Minimum optical phonon frequency and elastic constant C44 of crystals that contain germanium

Calculations with PET-MAD-S 1.6, run in UPET, supplied the minimum optical phonon frequency and elastic constant C44 of the 12 crystals that contain germanium collected in the table below. The mean atomic mass does not come from the calculations at all but simply from the composition in the formula.

```
crystal,min. optical phonon at Γ (cm⁻¹),C44 (GPa),mean atomic mass (u)
InPd4Ge (P-6m2),-42,22,102.19
Si3Ge5Pb2 (R3m),23,25,86.18
Si3Ge9Sn4 (P3m1),24,27,75.80
Li2MoGeS6 (R-3),-122,27,37.48
NbRuGe (P-6m2),78,45,88.87
HgGeN2 (P3m1),56,49,75.31
Ge2PbS3 (P-3m1),-107,53,74.77
Ge3Sn3N8 (R3),99,61,49.01
Ti3AlGe2 (P6_3/mmc),63,103,52.64
NbWSi2Ge2 (P4mm),131,168,79.70
MoSiGe (I4mm),199,175,65.55
W2MoSi5Ge (I4mm),110,180,75.19
```

As a rule, crystals with a higher minimum optical phonon frequency here also have a higher elastic constant C44, though the pattern is not without exceptions. The trend does not always hold. Si3Ge9Sn4 has a higher minimum optical phonon frequency than Ge2PbS3 (24 cm⁻¹ against −107 cm⁻¹), yet its elastic constant C44 is lower: 27 GPa compared with 53 GPa. A second exception involves InPd4Ge and Li2MoGeS6: InPd4Ge has the higher minimum optical phonon frequency, −42 cm⁻¹ against −122 cm⁻¹, yet its elastic constant C44 is lower, at 22 GPa compared with 27 GPa for Li2MoGeS6. Taken as a group, the 3 crystals that contain molybdenum reach an average elastic constant C44 of 127 GPa, whereas the rest average 61 GPa. The elastic constant C44 spans a range from 22 GPa for InPd4Ge up to 180 GPa for W2MoSi5Ge. In the table of phonon frequencies, a negative entry is the usual way of writing an imaginary frequency, and its presence tells us that the structure is not stable in this form.